Crystals that contain yttrium: elastic constant C12, mean nearest-neighbour distance and transverse speed of sound

This brief covers 12 crystals that contain yttrium. Their elastic constant C12, mean nearest-neighbour distance and transverse speed of sound were calculated with MACE-MPA-0, run in MACE.

```
crystal                   C12 (GPa)  mean nearest-neighbour distance (Å)  transverse speed of sound (km/s)
LaYRu6B4 (P6/mmm)            148.90                               2.3440                             2.753
YAlO3 (cubic perovskite)     113.59                               2.0095                             4.905
YAlN2 (R-3m)                 142.05                               2.2094                             4.185
YPtSn2 (P4/mmm)               81.67                               3.1362                             1.729
YBi (rock salt)               17.02                               3.1748                             1.985
Y2InN3 (P-3m1)                93.87                               2.4149                             3.650
YTiSO2 (P4/mmm)              147.36                               2.1986                             3.281
YTl3 (Cu3Au type)             38.67                               3.3791                             1.424
YAlIn2N4 (I4/mmm)            110.68                               2.1702                             3.753
Y3C2I (P-3m1)                 61.22                               2.6254                             2.791
YSc2AlO6 (R3)                140.07                               2.0154                             4.269
YTiAl2O6 (P4/mmm)            120.42                               1.9807                             4.699
```

Values of elastic constant C12 range from 17.02 GPa for YBi to 148.90 GPa for LaYRu6B4. Where the mean nearest-neighbour distance is larger, the elastic constant C12 is mostly lower. For LaYRu6B4 and YAlO3 the order is different: LaYRu6B4 has the larger mean nearest-neighbour distance (2.3440 Å versus 2.0095 Å), while its elastic constant C12 (148.90 GPa) is higher than that of YAlO3 (113.59 GPa). Calculations of this kind do not show whether all of these crystals can be made, and some exist only on paper.